### Table of crystals of space group I-4m2 with computed minimum direct gap, density and mean nearest-neighbour distance

We computed minimum direct gap, density and mean nearest-neighbour distance with revTPSS in VASP 6.6.1 for 10 crystals of space group I-4m2, and the table gives the results. The formula alone gives the mean atomic mass, so that column does not depend on the calculations.

<table>
<tr><th>crystal</th><th>minimum direct gap (eV)</th><th>density (g/cm³)</th><th>mean nearest-neighbour distance (Å)</th><th>mean atomic mass (u)</th></tr>
<tr><td>AlIn4Sb5</td><td>0.150</td><td>5.37</td><td>2.7902</td><td>109.51</td></tr>
<tr><td>AlIn2N3</td><td>0.327</td><td>5.96</td><td>2.0455</td><td>49.77</td></tr>
<tr><td>AlB2PN2</td><td>1.218</td><td>3.17</td><td>1.7751</td><td>17.93</td></tr>
<tr><td>Ga2CuPS2</td><td>0.523</td><td>4.28</td><td>2.3155</td><td>49.68</td></tr>
<tr><td>SiGe4</td><td>0.324</td><td>4.70</td><td>2.4407</td><td>63.72</td></tr>
<tr><td>AlIn2P3</td><td>1.402</td><td>4.04</td><td>2.4707</td><td>58.26</td></tr>
<tr><td>AlIn4P5</td><td>1.069</td><td>4.30</td><td>2.5085</td><td>64.11</td></tr>
<tr><td>SiGe5</td><td>0.500</td><td>4.79</td><td>2.4419</td><td>65.21</td></tr>
<tr><td>Al2InAsP2</td><td>1.841</td><td>3.68</td><td>2.4278</td><td>50.94</td></tr>
<tr><td>AlIn2As3</td><td>0.480</td><td>5.02</td><td>2.5584</td><td>80.23</td></tr>
</table>

If you compare crystals two at a time, the one with the higher density mostly has the smaller minimum direct gap. Look at AlIn2As3 and SiGe4 to see that the rule is not strict: AlIn2As3 has a higher density (5.02 g/cm³ against 4.70 g/cm³), but a larger minimum direct gap (0.480 eV against 0.324 eV). Look at AlIn2N3 5.96 g/cm³, AlIn2P3 4.04 g/cm³, AlIn2As3 5.02 g/cm³: a single element moves down its group, yet the density follows no steady trend.